**Crystals of space group C2 that contain nitrogen and their formation energy, shear modulus and volume per atom**

What follows is a table of 9 crystals of space group C2 that contain nitrogen with their formation energy, shear modulus and volume per atom. None of the values is measured. All were calculated at the SevenNet-l3i5 level using SevenNet.

| crystal | formation energy (eV/atom) | shear modulus (GPa) | volume per atom (Å³) |
|---|---|---|---|
| SiGe2Sn3N8 | 0.012 | 58.9 | 13.246 |
| Si2GeSn3N8 | −0.179 | 64.3 | 12.852 |
| Ga3In2N5 | −0.251 | 69.4 | 13.377 |
| Si3Ge3N8 | −0.531 | 119.0 | 10.633 |
| Zr3Ge3N8 | −0.658 | 57.1 | 13.041 |
| Mg2SiSnN4 | −0.759 | 74.0 | 12.511 |
| HfNbCN | −1.124 | 132.3 | 11.702 |
| YSc4GaN6 | −1.544 | 113.9 | 11.898 |
| ZrHfN2 | −1.762 | 122.4 | 11.954 |

The highest formation energy in the table belongs to SiGe2Sn3N8, at 0.012 eV/atom, and the lowest to ZrHfN2, at −1.762 eV/atom. The formation energy and the shear modulus tend to run against each other. Where the formation energy is higher, the shear modulus is mostly lower. The tendency does not always hold. For Si2GeSn3N8 the formation energy is −0.179 eV/atom, for Zr3Ge3N8 it is −0.658 eV/atom. The shear modulus of Si2GeSn3N8 is 64.3 GPa, which is higher than the 57.1 GPa of Zr3Ge3N8. Another case runs against the tendency. Si3Ge3N8 has a higher formation energy than Mg2SiSnN4, −0.531 eV/atom compared with −0.759 eV/atom, but its shear modulus of 119.0 GPa is higher than the 74.0 GPa found for Mg2SiSnN4. Grouping by whether they contain germanium, we find a mean formation energy of −0.339 eV/atom for the 4 that do and −1.088 eV/atom for those that do not.